This table holds calculated effective hole mass and minimum direct gap for 10 crystals that contain sulfur. The method was r2SCAN, and the program VASP.

| crystal | structure | hole mass (mₑ) | minimum direct gap (eV) |
|---|---|---|---|
| Li4SO | P-43m | 1.671 | 3.55 |
| HfSiS4 | I4_1/amd | 0.963 | 2.25 |
| Lu2SO2 | P-3m1 | 0.915 | 3.61 |
| Mg4TeS3 | Pm | 0.678 | 2.71 |
| MgZn4SeS4 | R3m | 0.457 | 2.22 |
| TaAu3Te2S2 | Cmm2 | 0.354 | 1.48 |
| CdS | zinc blende | 0.350 | 1.53 |
| HfTiS4 | P-4m2 | 0.346 | 0.59 |
| ZnCdSeS | Pm | 0.322 | 1.40 |
| NaBiS2 | I4_1/amd | 0.146 | 1.17 |

In general, the minimum direct gap is larger where the effective hole mass is larger. Compared with Lu2SO2, Li4SO has a larger effective hole mass, 1.671 mₑ against 0.915 mₑ. Its minimum direct gap, however, is smaller: 3.55 eV against 3.61 eV. Of all entries, Lu2SO2 has the largest minimum direct gap (3.61 eV) and HfTiS4 the smallest (0.59 eV).